The table lists the electron affinity, ionisation energy and minimum direct gap of 10 films that contain silicon, which we calculate with LDA in GPAW. All crystal structures are relaxed beforehand with PBE.

| crystal | crystal structure | film | electron affinity (eV) | ionisation energy (eV) | minimum direct gap (eV) |
|---|---|---|---|---|---|
| SnSiO4(010) | Cmmm | 6.5 Å | 6.3 | 7.7 | 1.433 |
| SiO2(001) | P4_12_12 | 7.1 Å | 4.9 | 8.4 | 3.475 |
| Si3N4(0001) | P6_3/m | 4.4 Å | 4.9 | 6.1 | 1.318 |
| ZnSiN2(11-20) | P3m1 | 6.1 Å | 4.4 | 5.7 | 1.310 |
| SiGe2Pb(100) | Pmn2_1 | 4.2 Å | 4.1 | 4.5 | 0.410 |
| SiGe(010) | Amm2 | 9.9 Å, H-capped | 3.7 | 4.6 | 0.924 |
| Si2N2O(010) | Cmc2_1 | 8.3 Å | 3.6 | 6.6 | 3.082 |
| SiGe4Sn(11-20) | P3m1 | 6.2 Å, H-capped | 3.6 | 4.7 | 1.462 |
| SiSn(100) | Pmm2 | 6.4 Å, H-capped | 3.4 | 4.7 | 1.281 |
| SiC(10-10) | wurtzite | 5.4 Å, H-capped | 1.7 | 5.1 | 3.455 |

The largest minimum direct gap belongs to SiO2(001), with 3.475 eV. At the other end, the minimum direct gap of SiGe2Pb(100) is smallest, with 0.410 eV. In most cases, the crystal with the higher ionisation energy also has the larger minimum direct gap. Compared with SiC(10-10), SnSiO4(010) has a higher ionisation energy (7.7 eV against 5.1 eV) but a smaller minimum direct gap (1.433 eV against 3.455 eV), contrary to the trend. Separating the 3 crystals that contain germanium from the rest gives mean values of minimum direct gap of 0.932 eV and 2.193 eV, respectively.